The table lists the band gap and lattice parameter c of 10 crystals of space group I-42m, all calculated with OFR2 in VASP.

| crystal | band gap (eV) | c (Å) |
|---|---|---|
| ZnCu2GeSe4 | 0.000 | 11.12 |
| Cu3SbSe4 | 0.000 | 11.21 |
| CdAu2SnTe4 | 0.000 | 12.67 |
| CdAu2SiTe4 | 0.000 | 12.25 |
| TlCd2AgSe4 | 0.000 | 12.13 |
| Cu2HgSiTe4 | 0.171 | 11.76 |
| Cu2HgSiS4 | 0.508 | 10.22 |
| GaCd2AgSe4 | 0.586 | 11.57 |
| MgCd2HgSe4 | 0.862 | 12.15 |
| AlCd2AgSe4 | 0.981 | 11.53 |

Splitting the table, we find a mean band gap of 0.057 eV among the 3 crystals that contain tellurium and 0.420 eV among the remaining ones. We see no clear link between the band gap and the lattice parameter c here.

These calculations do not show which of the crystals can actually be made, and some are known only on paper.